# Point defects in crystals that contain selenium: change in volume per atom and substitution energy

Here we collect 9 point defects in crystals that contain selenium together with their change in volume per atom and substitution energy. Every value was calculated with rVV10, using the unnamed code.

```
crystal,crystal structure,defect,change in volume (%),substitution energy (eV)
SnSe2,CdI2 type,"Lu-doped, cell of 27 atoms",-0.349,-2.58
HfSe2,CdI2 type,"Mo-doped, cell of 27 atoms",-1.829,3.27
ZrSn3Se8,P2/m,"In-doped, cell of 36 atoms",-0.507,0.16
Ga8Se5S3,P3m1,"Zn-doped, cell of 48 atoms",-0.664,0.42
Ge8Se7S,Pm,"Br-doped, cell of 32 atoms",-0.036,0.16
Ga3InTeSe3,P3m1,"Bi-doped, cell of 32 atoms",0.004,1.27
TiMoSe2S2,P3m1,"Br-doped, cell of 24 atoms",1.598,-0.17
AlSe,P6_3mc,"Br-doped, cell of 48 atoms",-0.058,0.94
WSe2,P6_3/mmc,"Si-doped, cell of 24 atoms",1.581,3.49
```

Knowing the substitution energy of a crystal in this table tells us little about its change in volume per atom.